### A worked example: mean nearest-neighbour distance, formation energy and maximum zone-centre phonon frequency without LO shift in crystals that contain cadmium

We calculated the mean nearest-neighbour distance, formation energy and maximum zone-centre phonon frequency without LO shift of 13 crystals that contain cadmium with MACE-MPA-0, running the calculations in MACE 0.3.16. The table gathers the results.

```
crystal,structure,mean nearest-neighbour distance (Å),formation energy (eV/atom),"max. phonon at Γ, no LO shift (cm⁻¹)"
Cd2BiTe6N,P31m,2.62,0.134,469.07
Ga2CdBi2,Cmmm,2.95,0.119,140.79
Cd2Ni3Sn2,C2/m,2.59,-0.068,219.76
Cd3Ge3Te5S,Pmmm,2.94,-0.206,177.46
CdCu2GeS4,Ama2,2.30,-0.314,322.57
Zn2Cd4Se3S3,P-3m1,2.73,-0.454,243.23
Cr2CdS4,spinel,2.44,-0.695,351.49
LiLaCdP2,Pmmm,2.62,-0.743,332.86
ZnCdSnO3,Pmm2,2.05,-1.212,555.16
CdCu2SiO4,Ama2,1.83,-1.313,872.75
MgCd6O7,C2/m,2.31,-1.366,445.43
Mg3Zn2Cd3O8,Pmm2,2.15,-1.802,530.47
Ba4CdO5,I4/m,2.58,-2.270,317.04
```

Start by finding the ends of the range. CdCu2SiO4 has the highest maximum zone-centre phonon frequency without LO shift in the table, 872.75 cm⁻¹, and Ga2CdBi2 has the lowest maximum zone-centre phonon frequency without LO shift, 140.79 cm⁻¹. A crystal with a larger mean nearest-neighbour distance will, more often than not, have a lower maximum zone-centre phonon frequency without LO shift. Cd2BiTe6N and CdCu2GeS4 run against this tendency. Cd2BiTe6N has the larger mean nearest-neighbour distance of the two (2.62 Å and 2.30 Å), while its maximum zone-centre phonon frequency without LO shift is higher (469.07 cm⁻¹ and 322.57 cm⁻¹). If we take only the crystals that contain oxygen, there are 5 of them, and their mean maximum zone-centre phonon frequency without LO shift is 544.17 cm⁻¹. The remaining ones come to 282.15 cm⁻¹.